### The density, density of states near the Fermi level, formation energy and mean nearest-neighbour distance of crystals of space group P3m1

The 13 crystals of space group P3m1 in the table below were calculated with r2SCAN in the unnamed code, and for each we give the density, density of states near the Fermi level, formation energy and mean nearest-neighbour distance.

| crystal | density (g/cm³) | DOS within 0.2 eV of the Fermi level (states/eV per atom) | formation energy (eV/atom) | mean nearest-neighbour distance (Å) |
|---|---|---|---|---|
| InB2SbP2 | 4.8 | 0.091 | 0.1663 | 2.170 |
| Al3NiAg | 5.3 | 0.186 | −0.3101 | 2.475 |
| V2CoNi2Si4 | 5.4 | 0.402 | −0.2012 | 2.329 |
| AgHgI2 | 5.8 | 0.996 | −0.2038 | 2.899 |
| TiMoC2 | 5.9 | 0.492 | −0.2035 | 2.049 |
| Ga2InBi2P | 6.5 | 0.121 | −0.0421 | 2.601 |
| V3Al2WC2 | 7.1 | 0.540 | −0.4868 | 2.202 |
| NbCr2CN2 | 7.2 | 0.337 | −0.4345 | 2.062 |
| TaNbSi | 9.5 | 0.428 | −0.0448 | 2.536 |
| Hf3Al2MoN2 | 9.9 | 0.321 | −0.9236 | 2.358 |
| InAgAuPd | 10.6 | 0.285 | −0.1581 | 2.717 |
| VWCN | 11.3 | 0.165 | −0.6702 | 2.128 |
| Ni2CuIr3 | 16.2 | 0.860 | 0.1005 | 2.560 |

The density ranges from 4.8 g/cm³ for InB2SbP2 to 16.2 g/cm³ for Ni2CuIr3. Knowing the formation energy of a crystal in this set says little about its density.